### A table of maximum gap near the Fermi level and distance to the site's neighbours for point defects in crystals that contain bismuth

We calculated the maximum gap near the Fermi level and distance to the site's neighbours of 13 point defects in crystals that contain bismuth with r2SCAN+D3(BJ) in VASP and list the results below.

| crystal | crystal structure | defect | max. gap near the Fermi level (eV) | mean distance to neighbours (Å) |
|---|---|---|---|---|
| CuBiSCl2 | Cmcm | 25% Zn | 0.715 | 2.4217 |
| BiSb3Te6 | R3m | P-doped, cell of 30 atoms | 0.382 | 2.6385 |
| BiBr3 | C2/m | Sn-doped, cell of 32 atoms | 1.545 | 2.7924 |
| Bi3SbTe6 | R3m | 5.56% As | 0.404 | 2.8190 |
| BiS2 | C2/m | Pb-doped, cell of 36 atoms | 1.227 | 2.9107 |
| Bi4As2Se3 | P-3m1 | Ge-doped, cell of 36 atoms | 0.454 | 2.9401 |
| Bi2Sb4Te9 | P-3m1 | 3.7% As | 0.373 | 2.9811 |
| BiSbTe3 | P3m1 | 11.1% As | 0.226 | 3.0040 |
| BiSbSe3 | Pnma | 12.5% Sn | 0.809 | 3.0455 |
| Bi2Sb2Te5Se | Cm | Sn-doped, cell of 30 atoms | 0.411 | 3.1011 |
| BiSeI | Pnma | Te-doped, cell of 24 atoms | 0.919 | 3.1241 |
| Bi3SbTe3Se3 | Cm | Pb-doped, cell of 30 atoms | 0.425 | 3.1305 |
| Bi2TeI | R-3m | 25% Pb, −1.6% biaxial strain in the (0001) plane | 0.356 | 3.2387 |

Among these crystals, the distance to the site's neighbours is largest for Bi2TeI with 25% Pb (3.2387 Å) and smallest for CuBiSCl2 with 25% Zn (2.4217 Å). The maximum gap near the Fermi level and the distance to the site's neighbours show no clear relation in this table. Crystals that contain selenium, 5 in number, average 3.0683 Å in distance to the site's neighbours, while the remainder average 2.8508 Å.